The data set covers 7 crystals of space group Cm. For each crystal it gives effective hole mass and band gap, calculated with PBE using Quantum ESPRESSO 7.5.

| crystal | hole mass (mₑ) | band gap (eV) |
|---|---|---|
| YAlGaN3 | 1.25 | 2.43 |
| La4S5O | 0.73 | 2.13 |
| ZrTi5N4O6 | 0.88 | 1.67 |
| Sc3AlInN5 | 0.50 | 1.29 |
| YSc2Al2N5 | 0.44 | 0.62 |
| AlGaIn2Se6 | 0.81 | 0.50 |
| Ga4As3P | 0.08 | 0.46 |

A larger effective hole mass tends to go with a larger band gap. AlGaIn2Se6 and Sc3AlInN5 run against this tendency. The effective hole mass of AlGaIn2Se6 is larger, at 0.81 mₑ against 0.50 mₑ. Yet its band gap is smaller, at 0.50 eV against 1.29 eV. The band gap ranges from 0.46 eV for Ga4As3P to 2.43 eV for YAlGaN3.